For 8 crystals that contain gallium, the volume per atom, Young's modulus, Poisson's ratio and transverse speed of sound were calculated with tblite at the GFN1-xTB level and are given in the table.

| crystal | volume per atom (Å³) | Young's modulus (GPa) | Poisson's ratio | transverse speed of sound (km/s) |
|---|---|---|---|---|
| Al3Ga2InP6 (Cm) | 22.4 | 91.61 | 0.28 | 3.3 |
| Al3Ga3As2P4 (Cm) | 22.1 | 88.03 | 0.26 | 3.1 |
| Al2Ga2InAs2P3 (Cm) | 22.7 | 84.73 | 0.29 | 2.9 |
| ScGa5N6 (R3) | 12.3 | 110.85 | 0.32 | 2.8 |
| AlGa3In6P10 (C2) | 24.5 | 79.97 | 0.31 | 2.7 |
| Al5Ga3As7P (Cm) | 22.4 | 77.62 | 0.30 | 2.7 |
| Al2GaAs3 (P3m1) | 22.4 | 74.32 | 0.30 | 2.6 |
| Ga4SbAs2P (Pm) | 24.8 | 73.81 | 0.29 | 2.4 |

The largest volume per atom in the table is that of Ga4SbAs2P, 24.8 Å³, and the smallest is that of ScGa5N6, 12.3 Å³. A higher Young's modulus usually goes together with a smaller volume per atom in this table. Al2Ga2InAs2P3 has a higher Young's modulus than Al5Ga3As7P (84.73 GPa against 77.62 GPa), but its volume per atom is larger (22.7 Å³ against 22.4 Å³).